Results: maximum atomic spin moment and maximum gap near the Fermi level of point defects in crystals that contain lithium

The table below lists the maximum atomic spin moment and maximum gap near the Fermi level of 10 point defects in crystals that contain lithium, all calculated with PBE in VASP. Structures were not relaxed in these runs but taken from a prior relaxation with PBEsol.

| crystal | crystal structure | defect | max. spin moment of an atom (μB) | max. gap near the Fermi level (eV) |
|---|---|---|---|---|
| Li4PbSe2I2 | P4/mmm | Pb-on-Se antisite, cell of 36 atoms | 0.851 | 0.48 |
| Li5TiP3 | C2/c | Ti vacancy, cell of 35 atoms | 0.344 | 0.92 |
| LiTaO3 | R3c | Ru-doped, cell of 40 atoms | 1.878 | 1.12 |
| LiNbO3 | R-3 | Nb-on-Li antisite, cell of 40 atoms | 0.743 | 2.71 |
| Li4Cd2SiGeO8 | Pm | Cd vacancy (site 1 of 2), cell of 31 atoms | 0.327 | 2.72 |
| LiCl | rock salt | H interstitial, cell of 33 atoms | 0.312 | 2.73 |
| Li6MgCl8 | Fm-3m | Cl vacancy (6-fold site), cell of 29 atoms | 0.011 | 3.78 |
| Li2AlGaO4 | C2/m | Cd-doped, cell of 32 atoms | 0.116 | 3.98 |
| LiI | wurtzite | S-doped, cell of 36 atoms | 0.408 | 4.10 |
| LiF | rock salt | Li vacancy, cell of 31 atoms | 0.079 | 9.24 |

- In this set, the Pb-on-Se antisite in Li4PbSe2I2 has the smallest maximum gap near the Fermi level, at 0.48 eV, and the Li vacancy in LiF the largest maximum gap near the Fermi level, at 9.24 eV.
- Broadly speaking, crystals whose maximum gap near the Fermi level is larger mostly have a smaller maximum atomic spin moment.
- Comparing S-doped LiI and the H interstitial in LiCl shows an exception. The maximum gap near the Fermi level is larger for S-doped LiI (4.10 eV) than for the H interstitial in LiCl (2.73 eV). The maximum atomic spin moment, however, is larger for S-doped LiI (0.408 μB) than for the H interstitial in LiCl (0.312 μB).